## Densities of states near the Fermi level of crystals that contain copper

Listed here are 10 crystals that contain copper together with their densities of states near the Fermi level. The values were computed with r2SCAN in GPAW. The crystal structures had been relaxed beforehand with a different method, PBEsol. The mean atomic mass requires no calculation of the kind described here. It is fixed by the formula.

```
crystal	mean atomic mass (u)	DOS within 0.2 eV of the Fermi level (states/eV per atom)
TlCu2Te2 (I4/mmm)	117	0.322
In6CuAg (C2/m)	108	0.347
HfCu2P2 (P-3m1)	74	0.105
MgCuSn (half-Heusler)	69	0.330
Cu3IO (Pm-3m)	67	0.177
Al2CuAg (P-6m2)	56	0.227
CdCu2SnO4 (P-3m1)	53	0.550
AlCu (WC type)	45	0.211
Al3Cu (Cu3Au type)	36	0.339
Al3Cu (Cmmm)	36	0.335
```

The density of states near the Fermi level does not follow the mean atomic mass in any evident way here.